Here we have 10 sheets that contain manganese. For each one the table gives the maximum atomic spin moment and band gap. These are calculated values, from HSE06 runs in VASP. A note on structures. These were relaxed with PBEsol before the calculations here.

| crystal | max. spin moment of an atom (μB) | band gap (eV) |
|---|---|---|
| MgMnH4O4 | 4.594 | 1.899 |
| MnCl2 | 4.564 | 4.495 |
| MnFeP2O6 | 4.538 | 0.000 |
| MnNi2Cl6 | 4.538 | 3.693 |
| MnICl | 4.530 | 3.044 |
| MnBiSbTe4 | 4.430 | 1.081 |
| MnFeP2S6 | 4.396 | 0.000 |
| MnFeP2Se6 | 4.390 | 0.000 |
| MnFeTe2 | 3.795 | 0.000 |
| Mn2TeSe | 2.885 | 0.000 |

A rough rule holds in this set. A larger maximum atomic spin moment tends to come with a larger band gap. Treat it as a tendency only. The trend does not hold for every pair. Compare MnFeP2O6 with MnBiSbTe4. The maximum atomic spin moment of MnFeP2O6 is 4.538 μB, that of MnBiSbTe4 is 4.430 μB. But the band gap of MnFeP2O6 is smaller, at 0.000 eV against 1.081 eV. Look at one pair: MgMnH4O4 and MnFeP2O6. The maximum atomic spin moment hardly differs (4.594 μB, 4.538 μB). The band gap differs a good deal (1.899 eV, 0.000 eV). The mean band gap is 3.744 eV for the 3 crystals that contain chlorine. It is 0.426 eV for the others in the table.